For this report I calculated the minimum direct gap, mean nearest-neighbour distance and ionisation energy of 14 films that contain fluorine, using PBEsol in Quantum ESPRESSO 7.5, and the results are gathered in the table below.

```
crystal          crystal structure                   film  minimum direct gap (eV)  mean nearest-neighbour distance (Å)  ionisation energy (eV)
BaIF(100)                   P4/nmm                 11.5 Å                     3.66                               2.8831                    5.15
CsKF2(110)                  P4/mmm                 11.4 Å                     4.53                               2.7166                    5.29
SrBrF(100)                  P4/nmm                  6.3 Å                     3.87                               2.6530                    5.51
LaSeF(11-20)              P6_3/mmc                  4.2 Å                     1.85                               2.5234                    5.89
PbF2(111)                 fluorite                 13.6 Å                     4.28                               2.4689                    6.57
SrCdF4(11-20)                 R-3m                  7.9 Å                     4.25                               2.3052                    6.71
KYF4(11-20)                   R-3m                  5.9 Å                     6.33                               2.2376                    7.87
LaAgF4(11-20)                 R-3m                  4.1 Å                     3.74                               2.2053                    6.75
CsRbTiF6(11-20)               P3m1                  6.0 Å                     5.03                               2.0725                    7.61
ZnCdF4(010)                   Cmmm                 14.0 Å                     2.67                               2.0667                    8.14
CaZnF4(010)                   Cmmm                 14.1 Å                     4.33                               2.0657                    7.87
K2SiF6(110)                  Fm-3m                  5.7 Å                     6.92                               1.9214                    8.29
Li2TiF6(001)              P4_2/mnm                  4.5 Å                     4.94                               1.8770                    8.42
KCaCO3F(11-20)                   –  8 Å, O at the surface                     3.98                               1.7639                    5.76
```

On the whole, crystals with a larger mean nearest-neighbour distance have a lower ionisation energy, although the pattern is not perfect. One exception concerns KYF4(11-20) and KCaCO3F(11-20). The mean nearest-neighbour distance is larger for KYF4(11-20) (2.2376 Å) than for KCaCO3F(11-20) (1.7639 Å), while the ionisation energy of KYF4(11-20), at 7.87 eV, is higher than that of KCaCO3F(11-20), at 5.76 eV. Li2TiF6(001) comes out with the highest ionisation energy in the table, 8.42 eV, whilst BaIF(100) has the lowest ionisation energy, 5.15 eV.